The following 9 crystals of the NiAs type were calculated with PBE in VASP 6.6.1, and the table reports their lattice parameter a and Drude plasma energy.

| crystal | a (Å) | Drude plasma energy (eV) |
|---|---|---|
| PtSb | 4.227 | 6.403 |
| HfN | 3.149 | 5.353 |
| NbAs | 3.403 | 2.391 |
| CuSn | 4.201 | 8.084 |
| NiS | 3.449 | 4.448 |
| PdSb | 4.141 | 6.656 |
| VAs | 3.279 | 2.658 |
| CoAs | 3.559 | 5.550 |
| NiSb | 3.970 | 6.204 |

Taken as a whole, the entries with a higher Drude plasma energy also show a larger lattice parameter a in most cases. A case that does not fit is the comparison of HfN (Drude plasma energy 5.353 eV, lattice parameter a 3.149 Å) with NbAs (Drude plasma energy 2.391 eV, lattice parameter a 3.403 Å), where the higher Drude plasma energy is accompanied by a smaller lattice parameter a.

Of all entries, CuSn shows the highest Drude plasma energy (8.084 eV). At the other end stands NbAs, with 2.391 eV. For the 3 entries that contain arsenic, the Drude plasma energy averages 3.533 eV. The corresponding mean for the other entries is 6.191 eV.